**Films with (110) faces: mean nearest-neighbour distance and surface energy**

Below are mean nearest-neighbour distance and surface energy of 16 films with (110) faces. All values were calculated with MACE-MPA-0 in MACE.

| crystal | crystal structure | film | mean nearest-neighbour distance (Å) | surface energy (J/m²) |
|---|---|---|---|---|
| GeO2(110) | C222_1 | 13.2 Å | 1.732 | 1.1 |
| FeNiPt2(110) | Pmmm | 6.5 Å | 2.613 | 1.7 |
| LaO(110) | rock salt | 3.6 Å | 2.246 | 0.8 |
| ZnPb(110) | CsCl type | 7.8 Å | 3.140 | 0.3 |
| MgSc(110) | CsCl type | 12.6 Å | 3.072 | 1.0 |
| Li2PtSb(110) | F-43m | 4.5 Å | 2.617 | 0.6 |
| Co3Pd2(110) | I4/mmm | 5.5 Å | 2.484 | 1.8 |
| ZrN(110) | rock salt | 11.4 Å | 2.239 | 2.4 |
| ZrCoSb(110) | half-Heusler | 8.6 Å | 2.554 | 1.5 |
| SiO2(110) | rutile | 9.0 Å | 1.756 | 1.1 |
| CdGeAs2(110) | I-42d | 4.2 Å | 2.490 | 0.4 |
| Na2HgO2(110) | I4/mmm | 9.8 Å | 2.152 | 0.2 |
| Zr2ZnPt(110) | P4mm | 4.7 Å | 2.765 | 1.2 |
| BeCo(110) | CsCl type | 5.5 Å | 2.205 | 2.8 |
| CdZnS2(110) | I-42d | 7.9 Å | 2.371 | 0.4 |
| NiCu(110) | CsCl type | 8.0 Å | 2.469 | 1.5 |

The surface energy is highest for BeCo(110), at 2.8 J/m², and lowest for Na2HgO2(110), at 0.2 J/m². No clear trend links the surface energy to the mean nearest-neighbour distance in these crystals.